This table holds calculated values of degree of spin polarisation near the Fermi level and maximum atomic spin moment for 12 crystals that contain vanadium. The calculations used PBE and were run in CP2K. Structures used here come from earlier relaxations with PBE+D3(BJ). The mean atomic mass listed here is derived from the formula rather than calculated.

\begin{tabular}{lrrr}
\hline
crystal & degree of spin polarisation (\%) & max. spin moment of an atom (μB) & mean atomic mass (u) \\
\hline
VBi2SbI2 (P-6m2) & 6 & 2.744 & 141 \\
TaVSe4 (P-6m2) & 10 & 1.275 & 91 \\
VBiAs2Cl2 (Pm) & 21 & 2.179 & 80 \\
NbVAs2Br2 (Cm) & 35 & 1.125 & 76 \\
VMoS4 (P-6m2) & 38 & 0.869 & 46 \\
VMoSe2S2 (P3m1) & 39 & 0.921 & 61 \\
VWS4 (R3m) & 45 & 0.898 & 61 \\
HfTaVSe6 (R3) & 50 & 1.925 & 98 \\
HfVS4 (C2/m) & 89 & 1.276 & 60 \\
VS2 (Imma) & 93 & 1.377 & 38 \\
Li2VF6 (P-3m1) & 100 & 1.089 & 20 \\
Na2VF6 (P-3m1) & 100 & 1.077 & 23 \\
\hline
\end{tabular}

In most pairs of crystals, the one with the higher degree of spin polarisation near the Fermi level has the lower mean atomic mass. Compare HfTaVSe6 and NbVAs2Br2: the degree of spin polarisation near the Fermi level is 50 % for HfTaVSe6 and 35 % for NbVAs2Br2, while the mean atomic mass is 98 u and 76 u. Against the tendency, the mean atomic mass of HfTaVSe6 is higher. Likewise, VWS4 has a higher degree of spin polarisation near the Fermi level than VMoS4 (45 % against 38 %), and still its mean atomic mass is higher: 61 u for VWS4, 46 u for VMoS4.

Calculations of this kind do not show whether all of these crystals can be made. Some exist only on paper.